# Table of density of states near the Fermi level and mean nearest-neighbour distance for crystals that contain tungsten

Each of the 7 crystals that contain tungsten in the table was calculated with rSCAN in GPAW, and the columns give the resulting density of states near the Fermi level and mean nearest-neighbour distance.

| crystal | structure | DOS within 0.2 eV of the Fermi level (states/eV per atom) | mean nearest-neighbour distance (Å) |
|---|---|---|---|
| NbWMo2 | Heusler | 0.453 | 2.7571 |
| VW2N3 | P-6m2 | 0.477 | 2.1363 |
| Al2WMo | C2/m | 0.486 | 2.6884 |
| TiTaAlW | P4mm | 0.533 | 2.7583 |
| Ti2WMoCN | Imm2 | 0.732 | 2.0375 |
| Cu2W | P6/mmm | 0.890 | 2.4607 |
| RuWMo2 | Heusler | 1.248 | 2.7073 |

- Sorting by mean nearest-neighbour distance gives no clear order in density of states near the Fermi level.
- The largest mean nearest-neighbour distance in the table belongs to TiTaAlW (2.7583 Å), the smallest to Ti2WMoCN (2.0375 Å).
- With 2.6884 Å and 2.7073 Å, the mean nearest-neighbour distance of Al2WMo and RuWMo2 is almost equal. Their density of states near the Fermi level differs clearly, 0.486 states/eV per atom for Al2WMo and 1.248 states/eV per atom for RuWMo2.